We calculated maximum atomic spin moment, surface energy and mean nearest-neighbour distance for 8 films with (11-20) faces with PBE, using GPAW, and put the results in the table below.

```
crystal         crystal structure   film  max. spin moment of an atom (μB)  surface energy (J/m²)  mean nearest-neighbour distance (Å)
Mn2BiSb(11-20)              P-6m2  8.4 Å                               3.5                    0.8                                2.738
CoCu(11-20)                  R-3m  3.7 Å                               1.9                    2.0                                2.376
CrTe(11-20)             NiAs type  8.2 Å                               3.5                    0.4                                2.760
MnB2(11-20)                P6/mmm  4.5 Å                               2.2                    2.5                                1.877
MnTe(11-20)             NiAs type  8.4 Å                               3.8                    0.4                                2.759
CoRh(11-20)               WC type  5.3 Å                               2.1                    2.3                                2.472
VMnBi2(11-20)               P-3m1  4.2 Å                               3.7                    0.5                                2.809
FePd(11-20)                  R-3m  6.8 Å                               3.0                    1.7                                2.583
```

MnTe(11-20) has the largest maximum atomic spin moment here, 3.8 μB. At the other end is CoCu(11-20), with 1.9 μB. There's a general trend here: the larger the maximum atomic spin moment, the larger the mean nearest-neighbour distance, more or less. One exception is MnB2(11-20) against CoCu(11-20): MnB2(11-20) has the larger maximum atomic spin moment (2.2 μB versus 1.9 μB), but its mean nearest-neighbour distance is smaller, 1.877 Å versus 2.376 Å. Of the crystals listed, 4 contain manganese. Their maximum atomic spin moment averages 3.3 μB, against 2.6 μB for the remaining ones.